Calculated volume per atom and band gap of crystals that contain oxygen

This entry collects the volume per atom and band gap of 10 crystals that contain oxygen. The values are results of LDA calculations performed with Quantum ESPRESSO.

| crystal | volume per atom (Å³) | band gap (eV) |
|---|---|---|
| BaPbO3 (cubic perovskite) | 15.2 | 0.0 |
| ScFeAsO (P4/nmm) | 13.0 | 0.0 |
| HfTiO4 (I-4m2) | 12.3 | 2.3 |
| RbFeMo2O8 (P-3m1) | 15.4 | 0.0 |
| TiO2 (P4_2/mnm) | 10.1 | 1.9 |
| HfSiSnO6 (P2) | 19.4 | 3.5 |
| ZrHfTi2O8 (Pm) | 18.3 | 3.4 |
| Sc2O3 (R-3) | 11.8 | 4.1 |
| SiGePb2O6 (Cm) | 13.9 | 0.0 |
| YBiCl2O2 (P4mm) | 16.7 | 2.8 |

The volume per atom ranges from 10.1 Å³ for TiO2 to 19.4 Å³ for HfSiSnO6. No clear relation between the volume per atom and the band gap can be discerned in this table. Averaged over the 3 crystals that contain hafnium, the volume per atom amounts to 16.7 Å³. For the others, the average is 13.7 Å³.